Calculated with PET-OMat-S in UPET, the longitudinal speed of sound, Debye temperature and bulk modulus of 11 crystals of three elements are collected in the table below.

```
crystal       structure  longitudinal speed of sound (km/s)  elastic Debye temperature (K)  bulk modulus (GPa)
Fe4Te7S              R3                                 4.9                          356.6                 103
TaNbN2             Imm2                                 7.4                          644.4                 333
ZrHfSi2          Pmc2_1                                 5.8                          430.7                 144
Ge5SnN8             I-4                                 6.9                          541.9                 164
Ca3SiN            Pm-3m                                 6.7                          473.4                  55
Ga5In3Sb8         I-4m2                                 3.6                          212.3                  40
Al3Cu2Ru         P4/mmm                                 6.1                          470.4                 139
PdPtSi2          Pmc2_1                                 5.0                          336.9                 159
HfTaB4             Immm                                 7.0                          682.2                 268
CoPd3B4              Pm                                 5.7                          396.2                 207
MgCuSn     half-Heusler                                 4.4                          280.9                  69
```

The highest Debye temperature in the table belongs to HfTaB4 (682.2 K), the lowest to Ga5In3Sb8 (212.3 K). Crystals with a higher Debye temperature mostly have a higher longitudinal speed of sound as well, though not in every case. Compare Fe4Te7S with PdPtSi2. The Debye temperature of Fe4Te7S is higher (356.6 K against 336.9 K), yet its longitudinal speed of sound (4.9 km/s) is lower than that of PdPtSi2 (5.0 km/s). For the 3 entries that contain nitrogen, the mean Debye temperature comes to 553.2 K. For the rest it is 395.8 K.